For 18 crystals of space group Pm that contain oxygen, we calculated formation energy and density with PBE as implemented in VASP 6.6.1, and the results are collected below. Unlike the other columns, the mean atomic mass needs no calculation, since the formula fixes it. With PBE, volumes usually come out a little too large, so densities come out a little too low. These calculations say nothing about whether every crystal here can actually be made. Some are known only on paper.

```
crystal      formation energy (eV/atom)  mean atomic mass (u)  density (g/cm³)
Ca4SeS3O12                       −2.068                    26              3.0
InFeH2O4                         −1.222                    30              5.1
Ca4Se3SO12                       −1.945                    31              3.5
HfSi2GeO8                        −2.485                    36              6.3
TaNb3As4O20                      −1.975                    39              3.9
Ca2ZnCdO4                        −2.014                    40              4.1
TaBiP2O10                        −1.548                    44              5.3
YAuH2O4                          −1.378                    44              6.6
TaNb3O10                         −2.702                    44              4.1
MgZn3Cd2O6                       −1.367                    45              6.4
MnZn2CdO4                        −1.286                    45              5.5
Ta2NbPO10                        −2.436                    46              5.7
Zr2Hf2H7O                        −0.847                    47              8.3
Zr3TiTe2O6                       −2.525                    56              5.4
Ta3SbO10                         −2.441                    59              6.9
ZrTi2Pb3O9                       −2.385                    64              7.3
CdSnO2                           −1.093                    66              6.1
In2Ag5AuO4                       −0.204                    86              7.1
```

For the density, the extremes are Zr2Hf2H7O (8.3 g/cm³) and Ca4SeS3O12 (3.0 g/cm³). The density and the mean atomic mass move in the same direction for most of these crystals, with a higher density generally meaning a higher mean atomic mass.

Look at YAuH2O4 and Zr3TiTe2O6 to see that the rule is not strict: YAuH2O4 has a higher density (6.6 g/cm³ against 5.4 g/cm³), but a lower mean atomic mass (44 u against 56 u). Why is Zr3TiTe2O6 less dense than YAuH2O4 when its atoms are heavier? Each atom takes up more room (17.263 Å³ against 11.136 Å³), and that explains it. If we split the table, the 3 crystals that contain calcium average 3.5 g/cm³ in density, the remaining ones 6.0 g/cm³.